### Elastic constant C11 and volume per atom for a set of crystals that contain indium

Listed below are 16 crystals that contain indium with their elastic constant C11 and volume per atom. These are calculated values, obtained with r2SCAN in the unnamed code.

```
crystal	structure	C11 (GPa)	volume per atom (Å³)
Al3Ga2InN6	P31m	349.04	11.51
MgGaInO4	R3m	258.46	11.61
TiInO3	cubic perovskite	316.91	11.69
Sc3InO6	R3	320.17	11.95
AlGaInN3	P6_3mc	298.84	12.40
LuGaIn2O6	P-6m2	256.81	12.77
YScInN3	P3m1	360.24	12.86
InBPN	P3m1	255.53	13.88
LaScIn2O6	P-6m2	190.76	14.70
In2Pt	I4/mcm	156.26	20.49
AlGa2In3P6	P31m	133.88	22.99
InCuSe2	I-42d	79.27	24.57
Al2InBiAs2	P3m1	89.89	27.49
AlGaInSb3	P6_3mc	91.46	31.12
AgInTe2	P-4m2	65.86	34.04
InSb	zinc blende	62.71	35.22
```

The highest elastic constant C11 belongs to YScInN3 (360.24 GPa), and the lowest elastic constant C11 to InSb (62.71 GPa). The elastic constant C11 and the volume per atom tend to move in opposite directions: crystals with a higher elastic constant C11 mostly show a smaller volume per atom. For YScInN3 and MgGaInO4 the tendency is reversed. The elastic constant C11 is 360.24 GPa for YScInN3 and 258.46 GPa for MgGaInO4, while the volume per atom is 12.86 Å³ and 11.61 Å³, so that the volume per atom of YScInN3 is larger despite its higher elastic constant C11.